Minimum direct gap, electron affinity and ionisation energy of sheets that contain selenium

Below are 8 sheets that contain selenium with their minimum direct gap, electron affinity and ionisation energy. All values were calculated with rSCAN using GPAW 26.7.0. Structures had been relaxed with PBE+D3(BJ) before these calculations.

| crystal | form | minimum direct gap (eV) | electron affinity (eV) | ionisation energy (eV) |
|---|---|---|---|---|
| InSe | single layer | 2.068 | 4.3 | 6.34 |
| Bi2Se3 | single layer | 1.538 | 5.0 | 6.22 |
| ZrTeSe | 3 layers | 0.820 | 5.3 | 5.84 |
| Cu2WSe2S2 | 2 layers | 1.640 | 4.3 | 5.68 |
| MoSe2 | single layer | 1.622 | 3.9 | 5.55 |
| BiSbTeSe2 | 2 layers | 0.750 | 4.7 | 5.48 |
| MoTeSe | single layer | 1.460 | 3.8 | 5.18 |
| Sb2Te2Se | 3 layers | 0.345 | 4.4 | 4.72 |

The tendency is clear but not strict: a larger minimum direct gap usually means a higher ionisation energy. An exception: Cu2WSe2S2, with minimum direct gap 1.640 eV, has an ionisation energy of 5.68 eV, while Bi2Se3, with minimum direct gap 1.538 eV, has 6.22 eV. So Cu2WSe2S2 has the larger minimum direct gap, but its ionisation energy is lower.